Calculated values of defect formation energy, gap between filled and empty levels and maximum shift of a host atom for 12 point defects in crystals that contain oxygen are given below. All runs used r2SCAN+D3(BJ) in VASP 6.6.1.

\begin{tabular}{lrrrrr}
\hline
crystal & crystal structure & defect & defect formation energy (eV) & gap between filled and empty levels (eV) & max. shift of a host atom (Å) \\
\hline
MgSn3O4 & Pmm2 & O vacancy (next to 2 Mg and 2 Sn), cell of 31 atoms & 5.3 & 0.00 & 0.14 \\
CdH2O2 & P-3m1 & Li interstitial, cell of 31 atoms & -0.3 & 0.00 & 0.76 \\
SbOF & Pnma & H interstitial, cell of 25 atoms & 1.6 & 0.00 & 1.31 \\
AgNO2 & Imm2 & Ag vacancy, cell of 31 atoms & 1.0 & 0.00 & 0.24 \\
ZnCdH4O4 & P2/m & H vacancy (site 2 of 2), cell of 29 atoms & 2.6 & 0.12 & 0.83 \\
HgO & P3\_121 & Hg interstitial, cell of 25 atoms & 3.8 & 0.14 & 1.36 \\
As3H5O10 & P-1 & H vacancy (site 1 of 3), cell of 35 atoms & 3.2 & 1.01 & 0.31 \\
BiC2O3 & C2/m & O vacancy (5-fold site), cell of 35 atoms & 3.9 & 1.57 & 0.24 \\
BiBrO & P4/nmm & O interstitial, cell of 25 atoms & 0.8 & 2.48 & 0.78 \\
Hg2SO4 & P2/c & O vacancy (site 1 of 2), cell of 27 atoms & 2.6 & 2.50 & 1.20 \\
Bi2SeO5 & Aem2 & Xe interstitial, cell of 33 atoms & 3.7 & 3.07 & 0.75 \\
Mg2H2O3 & P-3m1 & O interstitial, cell of 29 atoms & 1.7 & 5.07 & 0.90 \\
\hline
\end{tabular}

The maximum shift of a host atom of the Li interstitial in CdH2O2 (0.76 Å) was close to that of the Xe interstitial in Bi2SeO5 (0.75 Å). Their gap between filled and empty levels still differed clearly, at 0.00 eV against 3.07 eV. No clear relation between the maximum shift of a host atom and the gap between filled and empty levels was seen in this table.